Using VASP with r2SCAN, the formation energy and density of states near the Fermi level were calculated for 8 crystals that contain nickel, and the results are collected in the table below. The mean atomic mass in the table is not a result of the calculations. It follows directly from the formula of each crystal.

```
crystal,mean atomic mass (u),formation energy (eV/atom),DOS within 0.2 eV of the Fermi level (states/eV per atom)
MgCd2NiO4 (P3m1),46,-1.474,0.217
Ni2PbO3 (Cmmm),62,-0.952,0.380
Al4NiCuPt2 (Cmmm),78,-0.745,0.283
GaNi7P2 (I4/mmm),54,-0.474,0.498
Ni3S2 (R32),48,-0.453,0.400
Al3NiAg (P3m1),50,-0.316,0.186
Ni2BiAs (P-6m2),100,-0.085,0.564
CoNiPdPt (P2/m),105,-0.026,0.794
```

There is a general tendency for the mean atomic mass and the density of states near the Fermi level to rise together, so a higher mean atomic mass usually comes with a higher density of states near the Fermi level. Al4NiCuPt2 departs from this tendency: its mean atomic mass is higher than that of GaNi7P2 (78 u against 54 u), yet its density of states near the Fermi level is lower (0.283 states/eV per atom against 0.498 states/eV per atom). Of the crystals in the table, CoNiPdPt has the highest density of states near the Fermi level, at 0.794 states/eV per atom, and Al3NiAg has the lowest density of states near the Fermi level, at 0.186 states/eV per atom.